This page collects the calculated band gaps of 8 crystals of space group P2_1/c, obtained with LDA in Quantum ESPRESSO. All crystal structures had been relaxed with another method, PBEsol, before these runs. The mean atomic mass column is derived from the formula, not computed.

| crystal | band gap (eV) | mean atomic mass (u) |
|---|---|---|
| CaLa2HfO6 | 4.5 | 59.2 |
| SiGeO4 | 3.0 | 27.5 |
| BaLa2ZrO6 | 2.3 | 60.2 |
| WTeO6 | 1.8 | 50.9 |
| RuSbS | 0.9 | 85.0 |
| RuSbTe | 0.7 | 116.8 |
| PdPtSe4 | 0.2 | 102.9 |
| IrWO4 | 0.0 | 73.3 |

On the whole, the mean atomic mass is lower where the band gap is larger. RuSbTe and IrWO4 are an exception. With 0.7 eV against 0.0 eV, RuSbTe has the larger band gap, yet its mean atomic mass of 116.8 u is higher than the 73.3 u of IrWO4. CaLa2HfO6 has the largest band gap in the table, 4.5 eV, and IrWO4 the smallest band gap, 0.0 eV. Of the crystals, 5 contain oxygen. Their mean band gap is 2.3 eV, against 0.6 eV for the others.